# Maximum atomic spin moment and change in volume per atom of point defects in crystals that contain nickel

This table gives maximum atomic spin moment and change in volume per atom for 9 point defects in crystals that contain nickel. The values are not measured. They were calculated with PBE, using VASP 6.6.1.

```
crystal	crystal structure	defect	max. spin moment of an atom (μB)	change in volume (%)
ScNi2Si2	I4/mmm	10% Co	0.35	-0.2
CdNiS2	P3m1	11.1% Ga	0.87	-1.4
EuNi2As2	I4/mmm	25% Cu	6.49	1.7
LaNi5	P6/mmm	25% Ba	0.38	1.4
Ni	I4/mmm	6.25% Zn, +1.5% biaxial strain in the (001) plane	0.61	0.9
ZrNi5	F-43m	Hf-doped, cell of 24 atoms	0.26	-0.3
NiAg	R-3m	In-doped, cell of 32 atoms	0.09	0.5
Zn5Ni4Ag	P4/mmm	12.5% Fe	2.16	0.5
NiPd	P-3m1	16.7% Cu	0.78	-2.1
```

For these crystals, the maximum atomic spin moment and the change in volume per atom are not related in any obvious way. Of all crystals in the table, EuNi2As2 with 25% Cu has the largest maximum atomic spin moment and In-doped NiAg the smallest.